The table below lists the effective electron mass, minimum direct gap and effective hole mass of 12 crystals that contain aluminium, as calculated with PBE+D3(BJ) in Quantum ESPRESSO.

| crystal | electron mass (mₑ) | minimum direct gap (eV) | hole mass (mₑ) |
|---|---|---|---|
| AlB2N3 (P6_3/mmc) | 0.73 | 2.391 | 2.226 |
| LiAlBr4 (Cmmm) | 0.33 | 2.364 | 1.080 |
| AlGaB2N4 (P-6m2) | 0.76 | 2.316 | 0.557 |
| AlIn2B3N6 (P-6) | 0.70 | 2.054 | 2.061 |
| AlInS3 (Cm) | 0.41 | 1.889 | 0.772 |
| AlB5P3N3 (C2) | 0.53 | 1.822 | 0.546 |
| Al6PN5 (P-6m2) | 0.23 | 1.462 | 1.597 |
| Al4PN3 (P-6m2) | 0.21 | 1.454 | 1.494 |
| Al4Te2SeS (P3m1) | 0.43 | 1.384 | 0.378 |
| AlB5As6 (Amm2) | 0.14 | 0.681 | 0.469 |
| Al2PN (P-6m2) | 0.13 | 0.639 | 1.197 |
| AlCuBr4 (Cmmm) | 0.30 | 0.523 | 1.231 |

Of the crystals in the table, AlB2N3 has the largest minimum direct gap, at 2.391 eV, and AlCuBr4 the smallest, at 0.523 eV. A general tendency may be observed here: the larger the minimum direct gap, the larger, as a rule, the effective electron mass.

The tendency does not hold in every case. Compare LiAlBr4 and AlB5P3N3: the former has the larger minimum direct gap (2.364 eV against 1.822 eV), but its effective electron mass is smaller (0.33 mₑ against 0.53 mₑ). Consider, too, Al6PN5 and Al4Te2SeS. Here Al6PN5 has the larger minimum direct gap, 1.462 eV against 1.384 eV, while its effective electron mass of 0.23 mₑ is smaller than that of Al4Te2SeS (0.43 mₑ). With minimum direct gaps of 2.391 eV and 2.364 eV, AlB2N3 and LiAlBr4 are almost alike in this respect, yet the effective electron mass is 0.73 mₑ for the one and 0.33 mₑ for the other. Whether each of these crystals can be made is not settled by calculations of this kind. Some of them exist only on paper.